# Density and volume per atom of crystals that contain nickel

Using the unnamed code with PBEsol, we obtained the density and volume per atom of 11 crystals that contain nickel, listed below. The mean atomic mass is not a calculated result but follows directly from the formula.

| crystal | mean atomic mass (u) | density (g/cm³) | volume per atom (Å³) |
|---|---|---|---|
| NiPd3SiGe3 (Pm) | 78.0 | 8.7 | 14.846 |
| Mn2NiIr (C2/m) | 90.2 | 12.6 | 11.845 |
| Zr3CoNi4Si4 (Pm) | 56.6 | 6.9 | 13.655 |
| NiCu2SnS4 (I-4) | 54.1 | 4.9 | 18.372 |
| CeYNi6B4 (P6/mmm) | 52.0 | 7.9 | 10.995 |
| Mg2Ni3N (R-3m) | 39.8 | 5.8 | 11.386 |
| FeCoNi6 (Cmmm) | 58.4 | 9.2 | 10.517 |
| CaNiO2 (Cmcm) | 32.7 | 4.4 | 12.208 |
| NiF2 (rutile) | 32.2 | 4.9 | 10.877 |
| Al2Ni (antifluorite) | 37.6 | 4.2 | 14.888 |
| NiP2O6 (P-1) | 24.1 | 3.2 | 12.356 |

- The density ranges from 3.2 g/cm³ for NiP2O6 to 12.6 g/cm³ for Mn2NiIr.
- As a general tendency, the mean atomic mass is higher in crystals whose density is higher.
- An exception appears for NiF2 and Al2Ni, where NiF2 has the higher density (4.9 g/cm³ against 4.2 g/cm³) but a lower mean atomic mass (32.2 u against 37.6 u).
- Al2Ni has heavier atoms than NiF2, yet it is less dense. The reason is the volume per atom, 14.888 Å³ for Al2Ni against 10.877 Å³ for NiF2.